This table gives calculated minimum optical phonon frequency, bulk modulus, shear modulus and elastic constant C33 for 10 crystals of three elements. The method is SevenNet-0, and the calculations were done in SevenNet.

| crystal | min. optical phonon at Γ (cm⁻¹) | bulk modulus (GPa) | shear modulus (GPa) | C33 (GPa) |
|---|---|---|---|---|
| TaVN2 (P-6m2) | 45.37 | 365.31 | 93 | 777.6 |
| ScTaC2 (R-3m) | 153.64 | 242.22 | 122 | 368.3 |
| Co6Ni5Ru3 (P3m1) | 26.57 | 219.58 | 55 | 324.4 |
| NbPt6Mo (P-6m2) | 47.81 | 241.03 | 49 | 321.6 |
| Fe2Ni9Pt (P-3m1) | 82.90 | 209.24 | 60 | 317.2 |
| Al2Cd3O6 (R3m) | 28.87 | 123.86 | 19 | 254.3 |
| Ni3SeO6 (R3) | 147.87 | 152.96 | 69 | 228.0 |
| MnNi2Sb (P6_3/mmc) | 28.50 | 118.70 | 5 | 125.6 |
| Mn2BiSb (P-6m2) | 77.85 | 49.79 | 26 | 94.9 |
| NiRuSn8 (I-4c2) | 21.03 | 65.46 | 13 | 85.3 |

The minimum optical phonon frequency is highest for ScTaC2, at 153.64 cm⁻¹, and lowest for NiRuSn8, at 21.03 cm⁻¹. As a rule here, the minimum optical phonon frequency is higher in crystals whose shear modulus is higher. Not every crystal fits. TaVN2 has the higher shear modulus (93 GPa, against 60 GPa for Fe2Ni9Pt) but the lower minimum optical phonon frequency (45.37 cm⁻¹, against 82.90 cm⁻¹).